**Computed volume per atom and minimum direct gap of crystals that contain titanium**

Using VASP with rev-vdW-DF2, the volume per atom and minimum direct gap were calculated for 11 crystals that contain titanium, and the table below presents them side by side.

| crystal | volume per atom (Å³) | minimum direct gap (eV) |
|---|---|---|
| Ti2Tl2AsPSe10 (Cm) | 27.49 | 0.686 |
| TiSn4Se8S2 (P3m1) | 24.85 | 0.384 |
| ZrTiSn2Se4S4 (P3m1) | 23.72 | 0.191 |
| ZrTiPtSe6 (R3) | 22.98 | 0.498 |
| TiSn4Se2S8 (P3m1) | 22.89 | 0.222 |
| TiZnAs2S8 (C2) | 22.33 | 0.303 |
| Zr2HfTiS8 (P3m1) | 21.42 | 0.412 |
| HfTiSi2S8 (I-4m2) | 19.99 | 1.090 |
| TiPbSO2 (Pmm2) | 16.37 | 1.106 |
| TiSi3C4 (P3m1) | 11.08 | 1.312 |
| TiN2O6F2 (P-3m1) | 10.93 | 1.241 |

- The two ends of the table in volume per atom are Ti2Tl2AsPSe10, with 27.49 Å³, and TiN2O6F2, with 10.93 Å³, the former having the largest volume per atom and the latter the smallest volume per atom.
- As a tendency, the crystals whose minimum direct gap is larger show a smaller volume per atom, even if a few do not fit.
- Compare Ti2Tl2AsPSe10 with TiSn4Se2S8: Ti2Tl2AsPSe10 has the larger minimum direct gap, 0.686 eV against 0.222 eV, while its volume per atom of 27.49 Å³ is larger than the 22.89 Å³ of TiSn4Se2S8.
- A further exception is ZrTiPtSe6: its minimum direct gap of 0.498 eV is larger than the 0.303 eV of TiZnAs2S8, yet its volume per atom, 22.98 Å³, is larger than that of TiZnAs2S8, 22.33 Å³.
- Grouping the table in two, the 5 crystals that contain selenium reach a mean volume per atom of 24.39 Å³, and the other crystals one of 17.02 Å³.